# Computed mean nearest-neighbour distance, formation energy and density for a set of crystals of space group C2/m

This section turns to 12 crystals of space group C2/m, whose mean nearest-neighbour distance, formation energy and density were computed with r2SCAN as implemented in VASP and are listed in the table that follows.

| crystal | mean nearest-neighbour distance (Å) | formation energy (eV/atom) | density (g/cm³) |
|---|---|---|---|
| LaGaAu2O4 | 2.0283 | -1.75 | 8.9 |
| Sr2HfTiO6 | 2.0952 | -3.61 | 6.5 |
| Sr2HfSnO6 | 2.1541 | -3.14 | 7.0 |
| Hf4Ti4C5 | 2.1731 | -0.88 | 9.0 |
| Zr5Hf2N7 | 2.2566 | -2.00 | 9.1 |
| YSc2InN4 | 2.2846 | -1.56 | 5.8 |
| Ca10ZnCdO12 | 2.3453 | -2.92 | 4.0 |
| CuAu2Sn3 | 2.7030 | -0.10 | 10.5 |
| Ge5Se3S2 | 2.7241 | -0.14 | 5.2 |
| Cd5HgTe6 | 2.8605 | -0.35 | 7.2 |
| Sn8Se5S3 | 2.9426 | -0.40 | 5.7 |
| Pb8TeSe7 | 3.0924 | -0.65 | 8.1 |

- On the whole, crystals with a larger mean nearest-neighbour distance also tend to have a higher formation energy, although the tendency is not without exceptions.
- Pb8TeSe7 runs against this tendency: its mean nearest-neighbour distance of 3.0924 Å is larger than that of CuAu2Sn3 (2.7030 Å), yet its formation energy, -0.65 eV/atom, is lower than the -0.10 eV/atom found for CuAu2Sn3.
- Of all the crystals listed, Pb8TeSe7 shows the largest mean nearest-neighbour distance (3.0924 Å), while the smallest mean nearest-neighbour distance belongs to LaGaAu2O4 (2.0283 Å).